## Mean nearest-neighbour distance, effective electron mass, band gap and formation energy of crystals of space group R-3m that contain nitrogen

We calculated the mean nearest-neighbour distance, effective electron mass, band gap and formation energy of 10 crystals of space group R-3m that contain nitrogen. The method was r2SCAN, and the program was the unnamed code.

```
crystal      mean nearest-neighbour distance (Å)  electron mass (mₑ)  band gap (eV)  formation energy (eV/atom)
Y2ScGaN4                                  2.2893                0.35          0.973                     -1.4896
Sc3In2N5                                  2.2652                0.64          1.567                     -1.2604
YGaN2                                     2.2560                0.43          1.932                     -0.9513
Sc4GaN5                                   2.2149                0.34          0.744                     -1.7763
Ga4InN5                                   2.1392                0.24          1.085                     -0.0817
Al4GaN5                                   2.0311                0.44          3.977                     -1.1926
Ca3LiMgB3N6                               1.7202                0.41          2.619                     -1.2416
CdCN2                                     1.5138                0.66          2.783                     -0.0484
MgCN2                                     1.4668                0.94          4.292                     -0.7817
MgZn3C4N8                                 1.4634                0.63          2.462                     -0.2876
```

Of all crystals here, MgCN2 has the largest band gap. Its value is 4.292 eV. The smallest band gap belongs to Sc4GaN5, with 0.744 eV. Crystals with a larger band gap mostly have a larger effective electron mass as well. There are exceptions. Compare Ca3LiMgB3N6 and Sc3In2N5: band gap 2.619 eV and 1.567 eV, effective electron mass 0.41 mₑ and 0.64 mₑ. Here the crystal with the larger band gap has the smaller effective electron mass, against the trend.